We calculated the elastic constant C44 and longitudinal speed of sound of 11 crystals with the rock-salt structure with MACE-MPA-0 in MACE 0.3.16, and the table summarizes the results.

| crystal | C44 (GPa) | longitudinal speed of sound (km/s) |
|---|---|---|
| ScP | 58.6 | 7.7 |
| YN | 127.3 | 7.4 |
| YP | 47.9 | 6.4 |
| ScAs | 45.2 | 5.7 |
| YAs | 39.4 | 5.1 |
| ScSb | 29.5 | 4.7 |
| YSb | 24.4 | 4.3 |
| CdSe | 24.0 | 3.7 |
| YBi | 21.0 | 3.5 |
| HgS | 22.6 | 3.3 |
| CdTe | 16.6 | 3.2 |

Crystals with a higher longitudinal speed of sound mostly have a higher elastic constant C44 as well, though this is a tendency and not a strict rule. Compare ScP with YN. Although ScP has the higher longitudinal speed of sound (7.7 km/s versus 7.4 km/s), its elastic constant C44 of 58.6 GPa is lower than the 127.3 GPa of YN. Looking at the elastic constant C44 column, the largest value is 127.3 GPa for YN and the smallest is 16.6 GPa for CdTe.